Films that contain silicon compared by minimum direct gap, ionisation energy and electron affinity

Below are the minimum direct gap, ionisation energy and electron affinity of 12 films that contain silicon. Each value was computed with PBE in SIESTA 5.4.2. Before these calculations, the structures had been relaxed with a different method, PBEsol.

```
crystal,crystal structure,film,minimum direct gap (eV),ionisation energy (eV),electron affinity (eV)
SiCO4(110),C222_1,13.3 Å,2.9,8.503,5.6
SiGeO4(100),Pmn2_1,5.6 Å,2.7,7.945,5.2
Si3Ge2C(11-20),P3m1,3.6 Å,0.7,4.780,4.2
Si3GeSn2(100),Imm2,"8.2 Å, H-capped",0.9,4.457,3.5
SiGe(110),zinc blende,"7.8 Å, H-capped",1.3,4.549,3.2
TiSiC2(11-20),R3m,6.3 Å,0.9,3.935,3.2
SrAl2Si2(11-20),P-3m1,4.2 Å,0.9,3.762,3.1
ZnSiN2(100),Pna2_1,5.2 Å,2.6,5.503,3.1
SiGe2Sn(11-20),R3m,"4.1 Å, H-capped",2.1,4.885,2.9
MgSiN2(100),Pna2_1,7.9 Å,2.3,4.607,2.4
KAgSiO3(001),C2/c,10.0 Å,2.4,3.776,1.5
SrCaSi(010),Pnma,9.8 Å,0.6,2.005,1.4
```

Of the crystals listed, SiCO4(110) has the largest minimum direct gap, 2.9 eV, and SrCaSi(010) has the smallest, 0.6 eV. Crystals with a higher ionisation energy tend to have a larger minimum direct gap. Compare Si3Ge2C(11-20) (ionisation energy 4.780 eV, minimum direct gap 0.7 eV) with KAgSiO3(001) (ionisation energy 3.776 eV, minimum direct gap 2.4 eV). The ionisation energy is higher for Si3Ge2C(11-20), but the minimum direct gap is smaller, contrary to the tendency. Of the crystals in the table, 3 contain oxygen. Their mean minimum direct gap is 2.7 eV, against 1.4 eV for the remaining crystals.